## Table of defect formation energy, maximum shift of a host atom and gap between filled and empty levels for point defects in crystals that contain oxygen

The table lists the defect formation energy, maximum shift of a host atom and gap between filled and empty levels of 11 point defects in crystals that contain oxygen, calculated with r2SCAN+D3(BJ) in the unnamed plane-wave code.

\begin{tabular}{lrrrrr}
\hline
crystal & crystal structure & defect & defect formation energy (eV) & max. shift of a host atom (Å) & gap between filled and empty levels (eV) \\
\hline
AgCNO & Cmcm & Ag interstitial, cell of 33 atoms & 2.094 & 1.48 & 0.000 \\
Cu2O & Pn-3m & Li interstitial, cell of 25 atoms & 0.194 & 0.90 & 0.000 \\
HgO & Pnma & Hg interstitial, cell of 33 atoms & 2.600 & 0.74 & 0.697 \\
TaInO4 & P2/c & O vacancy (next to 1 In and 2 Ta), cell of 23 atoms & 4.985 & 0.68 & 2.566 \\
GeO2 & P4\_2/mnm & O interstitial, cell of 49 atoms & 6.931 & 0.59 & 2.667 \\
Si3SnO8 & C2/m & O vacancy (next to 2 Si and 1 Sn), cell of 47 atoms & 5.179 & 0.44 & 3.966 \\
LiHO & P4/nmm & Li vacancy, cell of 47 atoms & 5.521 & 0.38 & 0.000 \\
SrSc2O4 & Cmcm & Sc vacancy, cell of 41 atoms & 13.706 & 0.32 & 0.000 \\
Y2O3 & Ia-3 & Y vacancy (site 2 of 2), cell of 39 atoms & 5.428 & 0.23 & 0.019 \\
LaYO3 & R32 & La-on-Y antisite, cell of 40 atoms & 0.511 & 0.17 & 4.406 \\
RbBe2BO3F2 & R32 & B vacancy, cell of 35 atoms & 12.219 & 0.08 & 0.000 \\
\hline
\end{tabular}

A clear connection between the gap between filled and empty levels and the defect formation energy is not apparent in these data.

The defects considered are neutral, and the energies refer to atoms exchanged with the pure elements.